Lattice parameter b and band gap of crystals of space group I222

Below are lattice parameter b and band gap for 9 crystals of space group I222. The values were computed with r2SCAN, using VASP.

```
crystal,b (Å),band gap (eV)
ZrHf4GeO12,10.38,5.00
KNaAlGaTe4,8.44,1.27
HfTa4NbSi12,8.32,0.00
Al2GaInSe4,8.04,0.00
GaInSe2,7.94,0.22
GaInS2,7.68,0.35
GaTlS2,7.59,0.97
BaAg2SnS4,7.24,0.83
Na4ZnCdS4,6.58,2.64
```

Of the crystals listed, 3 contain indium. Their mean band gap is 0.19 eV, against 1.78 eV for the others. The data show no clear dependence of band gap on lattice parameter b.